# Computed change in volume per atom and substitution energy of selenium-doped crystals

This table gives the change in volume per atom and substitution energy of 10 selenium-doped crystals. The values come from PET-MAD-S 1.6 calculations run in UPET.

| crystal | crystal structure | defect | change in volume (%) | substitution energy (eV) |
|---|---|---|---|---|
| Mg2AsH | P4/mmm | Se-doped, cell of 32 atoms | 0.736 | -0.87 |
| Mg3TeC | Pm-3m | Se-doped, cell of 40 atoms | -1.009 | -0.62 |
| InSb | zinc blende | Se-doped, cell of 32 atoms | -0.557 | -0.50 |
| Al2BAs3 | P3m1 | Se-doped, cell of 24 atoms | -0.070 | -0.38 |
| Al2SbAs | P-4m2 | Se-doped, cell of 32 atoms | 0.274 | -0.33 |
| GaAlAs2 | Cm | Se-doped, cell of 32 atoms | 0.553 | -0.31 |
| MoP | WC type | Se-doped, cell of 36 atoms | 0.876 | 1.50 |
| ZrTa5C6 | P-3m1 | Se-doped, cell of 48 atoms | 2.513 | 2.26 |
| Ti6CN5 | C2/m | Se-doped, cell of 24 atoms | 5.897 | 4.78 |
| NbN | NiAs type | Se-doped, cell of 36 atoms | 3.731 | 5.11 |

In most cases, the crystal with the higher substitution energy also has the larger change in volume per atom. Some pairs break this pattern. Se-doped Al2BAs3 and Se-doped Mg2AsH go against this tendency. Se-doped Al2BAs3 has the higher substitution energy of the two (-0.38 eV against -0.87 eV). Yet its change in volume per atom is smaller (-0.070 % against 0.736 %). The largest change in volume per atom in the table belongs to Se-doped Ti6CN5, at 5.897 %. The smallest belongs to Se-doped Mg3TeC, at -1.009 %.